Listed are 9 films with (11-20) faces together with their band gap and electron affinity. The numbers come from calculations with PBE+D3, run in SIESTA. Structures were relaxed with PBE first, and the properties were then calculated on those fixed structures with a different method.

| crystal | crystal structure | film | band gap (eV) | electron affinity (eV) |
|---|---|---|---|---|
| Zn2TeS(11-20) | R3m | 6.2 Å | 2.2 | 3.231 |
| NaGeN(11-20) | P6_3mc | 4.7 Å | 1.2 | 1.838 |
| ZnHgTeS(11-20) | R3m | 4.3 Å | 2.1 | 3.381 |
| AlN(11-20) | wurtzite | 6.3 Å | 2.8 | 2.948 |
| NaLaSeO(11-20) | R3m | 16.0 Å | 1.9 | 1.738 |
| AlGaO3(11-20) | R3c | 4.9 Å | 1.9 | 4.865 |
| MgZnO2(11-20) | P3m1 | 8.2 Å | 2.2 | 3.285 |
| Al4BiSbAs2(11-20) | R3m | 4.3 Å | 1.7 | 3.360 |
| AlInAs2(11-20) | R3m | 4.2 Å | 1.9 | 3.465 |

There is no clear trend linking the electron affinity to the band gap in this set.